### Calculated change in volume per atom and distance to the site's neighbours of titanium-doped crystals that contain oxygen

For each of 14 titanium-doped crystals that contain oxygen, we calculated the change in volume per atom and distance to the site's neighbours with PET-OMat-S, using UPET 0.3.1, and the results are collected in the table below.

| crystal | crystal structure | defect | change in volume (%) | mean distance to neighbours (Å) |
|---|---|---|---|---|
| Zn2Al3InO8 | Cm | Ti-doped, cell of 28 atoms | 2.276 | 1.9449 |
| Al2NiO4 | spinel | Ti-doped, cell of 28 atoms | 2.004 | 2.0147 |
| Al2GaInO6 | P-3m1 | Ti-doped, cell of 40 atoms | 1.306 | 1.9213 |
| Ba3V2O8 | R-3m | Ti-doped, cell of 26 atoms | 1.042 | 1.8229 |
| TaVO5 | Pnma | Ti-doped, cell of 28 atoms | 0.888 | 1.8111 |
| LiNbO3 | R3c | Ti-doped, cell of 40 atoms | −0.038 | 2.0182 |
| Y2O3 | P-3m1 | Ti-doped, cell of 45 atoms | −0.242 | 2.4074 |
| AlGa2InO6 | R3 | Ti-doped, cell of 40 atoms | −1.168 | 2.0326 |
| Mg2SiSnO6 | R3 | Ti-doped, cell of 40 atoms | −1.295 | 1.9977 |
| BaSnO3 | cubic perovskite | Ti-doped, cell of 40 atoms | −1.357 | 2.0241 |
| ScBiO3 | R3c | Ti-doped, cell of 30 atoms | −1.605 | 2.0331 |
| Zr3HfO8 | Amm2 | Ti-doped, cell of 24 atoms | −2.315 | 1.8832 |
| Li6Hf2O7 | C2/c | Ti-doped, cell of 30 atoms | −2.809 | 2.0154 |
| Si3Bi2O9 | P6_3/m | Ti-doped, cell of 28 atoms | −2.879 | 1.8775 |

Ti-doped Y2O3 stands out with the largest distance to the site's neighbours in the table (2.4074 Å), while the smallest distance to the site's neighbours belongs to Ti-doped TaVO5 (1.8111 Å). In this table the distance to the site's neighbours and the change in volume per atom show no clear relation to each other. A similar distance to the site's neighbours does not guarantee a similar change in volume per atom. Ti-doped Al2NiO4 has 2.0147 Å and Ti-doped ScBiO3 has 2.0331 Å, yet their change in volume per atom values are 2.004 % and −1.605 %.